### The formation energy, density and volume per atom of crystals of four elements

For this exercise, the formation energy, density and volume per atom of 12 crystals of four elements were calculated with SevenNet-0, using SevenNet, and collected in the table below. The mean atomic mass needed no calculation of the kind described above, since it followed from the formula alone.

| crystal | structure | formation energy (eV/atom) | mean atomic mass (u) | density (g/cm³) | volume per atom (Å³) |
|---|---|---|---|---|---|
| In6Sb2AsP3 | P31m | -0.15 | 91.69 | 5.047 | 30.17 |
| Pb4Te2SeS | C2/m | -0.49 | 149.38 | 7.763 | 31.95 |
| Mg2Hg2Te3Se | Pm | -0.56 | 113.95 | 5.567 | 33.99 |
| Zn2Cd2TeSe3 | P3m1 | -0.61 | 90.01 | 5.293 | 28.24 |
| CaMg2Sn2S5 | I4/mmm | -1.09 | 48.64 | 3.604 | 22.41 |
| TaOsSb2O8 | I-4 | -1.51 | 61.89 | 7.761 | 13.24 |
| Hf2Ti3MoN6 | Cm | -1.53 | 56.71 | 9.027 | 10.43 |
| K2GeSnO4 | C2 | -1.63 | 41.69 | 3.897 | 17.76 |
| BaZnPF | P4/nmm | -1.88 | 63.17 | 4.953 | 21.18 |
| ZrHfPb2O6 | I4/m | -2.53 | 78.01 | 8.998 | 14.40 |
| LaYTi2O6 | Fm-3m | -3.11 | 41.95 | 5.759 | 12.10 |
| Ba3ZrTi2O9 | Pmm2 | -3.17 | 49.53 | 5.783 | 14.22 |

Crystals with a higher formation energy mostly had a larger volume per atom as well, though the tendency was not strict. This did not hold for TaOsSb2O8 and BaZnPF. Although the formation energy was higher for TaOsSb2O8 (-1.51 eV/atom) than for BaZnPF (-1.88 eV/atom), the volume per atom of TaOsSb2O8 (13.24 Å³) was smaller than that of BaZnPF (21.18 Å³). Likewise, Hf2Ti3MoN6 did not follow the pattern. Its formation energy was -1.53 eV/atom, higher than the -2.53 eV/atom of ZrHfPb2O6, while its volume per atom was 10.43 Å³ and thus smaller than the 14.40 Å³ found for ZrHfPb2O6. For the 3 entries that contain selenium, the mean volume per atom came to 31.39 Å³, whereas the other entries gave 17.32 Å³.

Calculations of this kind did not show whether all of these crystals can be made, and some of them exist only on paper.